**Calculated mean nearest-neighbour distance, density of states near the Fermi level and density of crystals of space group P6_3/mmc**

For 16 crystals of space group P6_3/mmc, the table gives mean nearest-neighbour distance, density of states near the Fermi level and density as calculated with rev-vdW-DF2 in CP2K. The column of mean atomic mass follows from the formula alone.

| crystal | mean nearest-neighbour distance (Å) | DOS within 0.2 eV of the Fermi level (states/eV per atom) | density (g/cm³) | mean atomic mass (u) |
|---|---|---|---|---|
| Pt2Ge | 2.6068 | 0.6 | 16.0 | 154.26 |
| TaSn | 2.7638 | 1.2 | 8.9 | 149.83 |
| Ag | 2.9155 | 0.3 | 10.2 | 107.87 |
| WN | 2.1674 | 0.3 | 16.2 | 98.92 |
| TaC | 2.1342 | 0.4 | 12.3 | 96.48 |
| TiSn | 2.7459 | 0.5 | 5.1 | 83.29 |
| BaCuP | 2.7452 | 0.2 | 5.4 | 77.28 |
| NbP | 2.4468 | 0.5 | 5.3 | 61.94 |
| Zr2AlC | 2.4910 | 0.3 | 5.3 | 55.36 |
| RuS2 | 2.3834 | 1.0 | 5.2 | 55.06 |
| NbC | 2.1396 | 0.5 | 6.6 | 52.46 |
| NbS2 | 2.4894 | 0.9 | 4.4 | 52.34 |
| GaC | 1.9983 | 0.4 | 5.3 | 40.87 |
| Cr2AlC | 2.1326 | 0.8 | 5.4 | 35.75 |
| VC | 1.9921 | 0.7 | 5.0 | 31.48 |
| AlC | 2.0016 | 0.5 | 2.8 | 19.50 |

As a rule, a larger mean nearest-neighbour distance goes with a higher mean atomic mass in this table. Against the trend, the mean atomic mass of NbS2 (52.34 u) is lower than that of TaC (96.48 u), even though the mean nearest-neighbour distance of NbS2 is larger, 2.4894 Å against 2.1342 Å. Down the group, the mean nearest-neighbour distance shows no steady trend: VC 1.9921 Å, NbC 2.1396 Å, TaC 2.1342 Å.